The table below lists the density, band gap and mean nearest-neighbour distance of 9 crystals that contain antimony, as calculated with HSE06 in the unnamed code. The column for mean atomic mass is included for comparison. It is fixed by the formula rather than obtained from the calculations.

```
crystal	structure	mean atomic mass (u)	density (g/cm³)	band gap (eV)	mean nearest-neighbour distance (Å)
ZnSnSb2	I-42d	106.9	5.597	0.499	2.7031
In6Sb3PN2	Cm	92.8	5.857	0.000	2.4278
In6SbAsP4	C222	84.1	5.068	0.774	2.5951
AlSb	rock salt	74.4	5.317	0.000	2.8531
AlSb	Cmcm	74.4	5.279	0.000	2.7750
LiScRhSb	F-43m	69.1	7.066	1.180	2.7636
Ga6SbAsP4	C222	61.6	4.628	1.523	2.4090
CdSbO3	R3	56.4	6.911	2.196	2.0767
Na2BiSbO4	C2	55.1	5.778	2.209	2.0957
```

By and large, the band gap falls as the mean atomic mass rises in this table, so that a higher mean atomic mass usually means a smaller band gap. Compare ZnSnSb2 with AlSb (rock salt). The mean atomic mass of ZnSnSb2 is 106.9 u, that of AlSb (rock salt) 74.4 u, and yet the band gap of ZnSnSb2 (0.499 eV) is larger than that of AlSb (rock salt) (0.000 eV).